Computed maximum atomic spin moment and maximum gap near the Fermi level for point defects in crystals that contain fluorine

The maximum atomic spin moment and maximum gap near the Fermi level reported here for 10 point defects in crystals that contain fluorine are calculated values. I obtained them with r2SCAN, as implemented in GPAW, and list them in the table.

```json
[
  {"crystal": "AlF3", "crystal structure": "ReO3 type", "defect": "F vacancy, cell of 31 atoms", "max. spin moment of an atom (μB)": 0.1, "max. gap near the Fermi level (eV)": 5.19},
  {"crystal": "InBF4", "crystal structure": "Pnma", "defect": "F vacancy (site 1 of 3), cell of 23 atoms", "max. spin moment of an atom (μB)": 0.1, "max. gap near the Fermi level (eV)": 2.00},
  {"crystal": "PbF2", "crystal structure": "Pnma", "defect": "F vacancy (3-fold site), cell of 23 atoms", "max. spin moment of an atom (μB)": 0.1, "max. gap near the Fermi level (eV)": 2.79},
  {"crystal": "BaClF", "crystal structure": "P4/nmm", "defect": "Ba interstitial, cell of 25 atoms", "max. spin moment of an atom (μB)": 0.2, "max. gap near the Fermi level (eV)": 4.00},
  {"crystal": "GaF3", "crystal structure": "R-3c", "defect": "Hg-doped, cell of 32 atoms", "max. spin moment of an atom (μB)": 0.3, "max. gap near the Fermi level (eV)": 4.29},
  {"crystal": "Mg3CdF8", "crystal structure": "P2/m", "defect": "Mg vacancy (site 2 of 2), cell of 23 atoms", "max. spin moment of an atom (μB)": 0.4, "max. gap near the Fermi level (eV)": 5.21},
  {"crystal": "SrClF", "crystal structure": "P4/nmm", "defect": "Se-doped, cell of 24 atoms", "max. spin moment of an atom (μB)": 0.4, "max. gap near the Fermi level (eV)": 4.19},
  {"crystal": "CsMgF3", "crystal structure": "cubic perovskite", "defect": "12.5% In", "max. spin moment of an atom (μB)": 0.4, "max. gap near the Fermi level (eV)": 3.87},
  {"crystal": "CaMgF4", "crystal structure": "P4/mmm", "defect": "Ag-doped, cell of 24 atoms", "max. spin moment of an atom (μB)": 0.6, "max. gap near the Fermi level (eV)": 5.29},
  {"crystal": "CaCrF4", "crystal structure": "I4/mcm", "defect": "Cl-doped, cell of 24 atoms", "max. spin moment of an atom (μB)": 3.5, "max. gap near the Fermi level (eV)": 1.88}
]
```

I find the largest maximum gap near the Fermi level for Ag-doped CaMgF4 (5.29 eV) and the smallest maximum gap near the Fermi level for Cl-doped CaCrF4 (1.88 eV). Across this set, the maximum gap near the Fermi level does not follow the maximum atomic spin moment in any clear way. The 3 crystals that contain magnesium have a mean maximum gap near the Fermi level of 4.79 eV, compared with 3.48 eV for the remaining ones.